For 17 niobium vacancies we calculated the defect formation energy and density of states near the Fermi level with PBEsol in Quantum ESPRESSO 7.5, and the results are gathered in the table below.

| crystal | crystal structure | defect | defect formation energy (eV) | DOS within 0.4 eV of the Fermi level (states/eV per atom) |
|---|---|---|---|---|
| NbSi2 | P6_222 | Nb vacancy, cell of 26 atoms | 4.1 | 0.325 |
| Nb5C2N3 | P-6m2 | Nb vacancy (next to 6 C), cell of 39 atoms | 4.9 | 0.360 |
| NbWSi4 | Cmmm | Nb vacancy, cell of 35 atoms | 4.1 | 0.295 |
| TiNbSi4 | Amm2 | Nb vacancy, cell of 29 atoms | 1.9 | 0.309 |
| TaNb3N4 | P-6m2 | Nb vacancy (site 2 of 2), cell of 31 atoms | 4.0 | 0.257 |
| ZrNbC2 | R-3m | Nb vacancy, cell of 27 atoms | 7.0 | 0.280 |
| Nb4CN3 | Fmm2 | Nb vacancy (next to 2 C and 4 N), cell of 23 atoms | 4.4 | 0.329 |
| TaNb3C4 | Pm-3m | Nb vacancy, cell of 31 atoms | 5.0 | 0.339 |
| NbSiC2 | P3m1 | Nb vacancy (site 2 of 2), cell of 31 atoms | 4.1 | 0.275 |
| ZrNbCN | P3m1 | Nb vacancy, cell of 35 atoms | 6.1 | 0.269 |
| Nb2CN | R-3m | Nb vacancy, cell of 27 atoms | 2.9 | 0.337 |
| NbMoB4 | P6/mmm | Nb vacancy, cell of 23 atoms | 2.2 | 0.358 |
| Ti2NbN3 | I4/mmm | Nb vacancy, cell of 29 atoms | 1.4 | 0.378 |
| NbVO4 | P-42_1m | Nb vacancy, cell of 23 atoms | 4.8 | 0.250 |
| TaNb2N3 | P-6m2 | Nb vacancy, cell of 23 atoms | 4.1 | 0.298 |
| TaNbC | P3m1 | Nb vacancy, cell of 26 atoms | 5.1 | 0.447 |
| TaNbN2 | Pmma | Nb vacancy, cell of 31 atoms | 1.9 | 0.239 |

The defect formation energy does not follow the density of states near the Fermi level in any recognisable pattern across this set. The highest density of states near the Fermi level in the table belongs to the Nb vacancy in TaNbC (0.447 states/eV per atom), and the lowest to the Nb vacancy in TaNbN2 (0.239 states/eV per atom). We consider only neutral defects, with energies taken for atoms exchanged with the pure elements.